### Calculated mean nearest-neighbour distance and surface energy of films that contain oxygen

The following table holds calculated mean nearest-neighbour distance and surface energy for 10 films that contain oxygen. The calculations used rigid-ion Morse and were run in LAMMPS 22 Jul 2025.

| crystal | crystal structure | film | mean nearest-neighbour distance (Å) | surface energy (J/m²) |
|---|---|---|---|---|
| MgZnO2(100) | Cmmm | 15.5 Å | 1.925 | 2.90 |
| ZrSiO4(001) | I4_1/a | 13.1 Å | 1.719 | 1.73 |
| ScAlMgO4(11-20) | R3m | 8.2 Å | 1.896 | 1.64 |
| TiSnO4(100) | I-4m2 | 5.7 Å | 1.900 | 1.58 |
| MgZn2O3(11-20) | P3m1 | 4.8 Å | 1.912 | 1.29 |
| AlCuO2(10-10) | P6_3/mmc | 12.3 Å | 1.868 | 1.14 |
| Mg4ZnO5(010) | Immm | 8.4 Å | 2.104 | 1.09 |
| ZnSnO3(100) | C2/m | 19.0 Å | 1.962 | 1.03 |
| Li5AlO4(010) | Pmmn | 12.8 Å | 1.835 | 1.02 |
| TiZnO3(0001) | R-3 | 18.8 Å | 1.924 | 0.98 |

No crystal here exceeds MgZnO2(100) in surface energy, and none falls below TiZnO3(0001). Between mean nearest-neighbour distance and surface energy, the values in the table reveal no clear connection. MgZnO2(100) and MgZn2O3(11-20) have nearly the same mean nearest-neighbour distance, 1.925 Å and 1.912 Å, but clearly different surface energy: 2.90 J/m² against 1.29 J/m².